# Point defects in crystals that contain lead: maximum gap near the Fermi level and distance to the site's neighbours

We calculated the maximum gap near the Fermi level and distance to the site's neighbours of 6 point defects in crystals that contain lead. The method was LDA, and the program was SIESTA.

| crystal | crystal structure | defect | max. gap near the Fermi level (eV) | mean distance to neighbours (Å) |
|---|---|---|---|---|
| MgPbSeS | R3m | 25% Cl | 0.291 | 2.91 |
| PbIF | – | Au-doped, sheet, cell of 24 atoms | 1.312 | 2.79 |
| Pb4Se3S | Pmm2 | 16.7% I | 0.205 | 3.17 |
| Pb5Se2S3 | R-3m | 20% Ag | 0.435 | 2.70 |
| Li2HfPbSe4 | Pmm2 | Bi-doped, cell of 32 atoms | 0.523 | 2.79 |
| Cd4PbSe5 | Imm2 | 12.5% Al | 0.803 | 2.40 |

The distance to the site's neighbours is largest for Pb4Se3S with 16.7% I (3.17 Å) and smallest for Cd4PbSe5 with 12.5% Al (2.40 Å). In most cases, a crystal with a larger maximum gap near the Fermi level has a smaller distance to the site's neighbours. This is a tendency, not a law.

Pb5Se2S3 with 20% Ag and Au-doped PbIF are a counterexample. With 1.312 eV against 0.435 eV, Au-doped PbIF has the larger maximum gap near the Fermi level. But its distance to the site's neighbours is larger: 2.79 Å, against 2.70 Å for Pb5Se2S3 with 20% Ag. The mean distance to the site's neighbours is 2.93 Å for the 3 crystals that contain sulfur, and 2.66 Å for the rest.